Calculated band gap, mean nearest-neighbour distance, ionisation energy and electron affinity of films that contain silicon

Calculations with r2SCAN in the unnamed code yield the band gap, mean nearest-neighbour distance, ionisation energy and electron affinity of 8 films that contain silicon, which the table collects.

```
crystal         crystal structure                   film  band gap (eV)  mean nearest-neighbour distance (Å)  ionisation energy (eV)  electron affinity (eV)
Mg2Si(311)           antifluorite                 11.4 Å           0.19                                2.595                   3.709                    3.51
MgSiP2(110)                 I-42d                 12.2 Å           1.40                                2.292                   5.636                    4.23
AlSiP3(001)                  Pnma                  6.1 Å           1.42                                2.267                   5.337                    3.91
CdAg2SiS4(100)              I-42m                 11.0 Å           1.41                                2.248                   6.330                    4.92
SiS2(110)                   I-42d                 13.6 Å           2.82                                2.096                   7.032                    4.21
KAgSiO3(001)                 C2/c                 10.0 Å           2.53                                1.862                   4.059                    1.53
ZnSiO3(11-20)                 R-3                  9.5 Å           3.59                                1.766                   7.428                    3.83
SiO2(100)                       –  8 Å, O at the surface           5.45                                1.730                   8.998                    3.55
```

A larger band gap is, for the most part, accompanied by a smaller mean nearest-neighbour distance. The tendency does not hold for AlSiP3(001) and CdAg2SiS4(100). Although AlSiP3(001) has a larger band gap (1.42 eV, compared with 1.41 eV), its mean nearest-neighbour distance is larger: 2.267 Å against 2.248 Å. With 5.45 eV, SiO2(100) has the largest band gap of all, while the band gap of Mg2Si(311), 0.19 eV, is the smallest in the table.